We calculate the Debye temperature and lattice parameter c of 8 crystals of space group Amm2 that contain antimony. We use PBEsol and run the calculations in VASP. The table below shows the results.

```
crystal,elastic Debye temperature (K),c (Å)
Ga2In2Sb3P,231.0,12.37
Al3GaSbAs3,331.4,11.60
Al3InSb2As2,285.2,12.03
Al4Sb3As,299.2,12.09
AlGaIn2Sb4,217.9,12.65
AlGaIn2Sb3As,233.2,12.45
AlB3Sb4,372.6,11.07
GaIn3SbP3,281.0,11.87
```

Crystals with a higher Debye temperature mostly have a smaller lattice parameter c. An exception is Al4Sb3As against GaIn3SbP3. Its Debye temperature is higher (299.2 K against 281.0 K), yet its lattice parameter c is larger (12.09 Å against 11.87 Å). The mean Debye temperature is 249.7 K for the 5 crystals that contain indium and 334.4 K for all others.